Surface energy and mean nearest-neighbour distance for a set of films that contain nitrogen

Calculated surface energy and mean nearest-neighbour distance are given for 11 films that contain nitrogen, using CHGNet 0.3.0 as implemented in the chgnet package.

| crystal | crystal structure | film | surface energy (J/m²) | mean nearest-neighbour distance (Å) |
|---|---|---|---|---|
| BN(11-20) | wurtzite | 7.7 Å | 1.23 | 1.509 |
| AlN(110) | zinc blende | 20.1 Å | 1.64 | 1.878 |
| GaN(10-10) | wurtzite | 11.2 Å | 1.01 | 1.918 |
| ScAlGaN3(110) | I4mm | 8.6 Å | 0.33 | 2.034 |
| Sc3AlN4(010) | C2/m | 4.6 Å | 1.72 | 2.057 |
| ZrRuN2(11-20) | R-3m | 8.3 Å | 0.40 | 2.077 |
| TiN(001) | rock salt | 14.9 Å | 0.79 | 2.082 |
| ZrTiN2(11-20) | R-3m | 9.3 Å | 1.23 | 2.092 |
| AlInSbN(11-20) | P3m1 | 5.8 Å | 0.22 | 2.119 |
| ScN(001) | rock salt | 6.8 Å | 0.74 | 2.201 |
| Zr2N(100) | rutile | 5.4 Å | 1.24 | 2.209 |

Among all entries, Zr2N(100) has the largest mean nearest-neighbour distance at 2.209 Å, while BN(11-20) has the smallest at 1.509 Å. Within this table, mean nearest-neighbour distance gives little indication of surface energy. Despite similar mean nearest-neighbour distances, 2.057 Å for Sc3AlN4(010) and 2.082 Å for TiN(001), their surface energies differ clearly: 1.72 J/m² against 0.79 J/m².